For 13 crystals that contain tin, the minimum direct gap and effective electron mass were calculated with GLLB-SC using GPAW, and the results are collected in the table below. The crystal structures were relaxed beforehand with r2SCAN+rVV10, a different method from the one used for the values here. Of the quantities tabulated, only the mean atomic mass is obtained from the formula rather than calculated.

```
crystal      structure  minimum direct gap (eV)  electron mass (mₑ)  mean atomic mass (u)
SnICl             Pnma                      3.9                0.50                    94
ZrSn2Se3S3          Cm                      1.4                0.79                    74
Ge3SnTeSe3          Pm                      1.1                0.47                    88
SnO             Pmn2_1                      3.1                0.36                    67
Sn4Se3S             Pm                      1.4                0.24                    93
GeSnSeS             Pm                      1.5                0.47                    76
SnPbSeS           Amm2                      1.4                0.23                   109
SnSe              Pnma                      1.4                0.22                    99
Sn2SeS          Pmc2_1                      1.5                0.26                    87
MgSnS2          P4/nmm                      2.1                0.66                    52
Ge7SnSe8            Cm                      1.5                0.26                    79
Ge2Sn2Te3Se         Pm                      0.9                0.21                   106
HfSn2Se3S3          Cm                      1.5                0.75                    83
```

Taken as a whole, the table suggests that a lower mean atomic mass usually accompanies a larger effective electron mass. One departure from the trend involves SnICl and Ge7SnSe8. The effective electron mass is 0.50 mₑ for SnICl and 0.26 mₑ for Ge7SnSe8, whereas the mean atomic mass is 94 u and 79 u respectively, so the mean atomic mass of SnICl is higher despite its larger effective electron mass.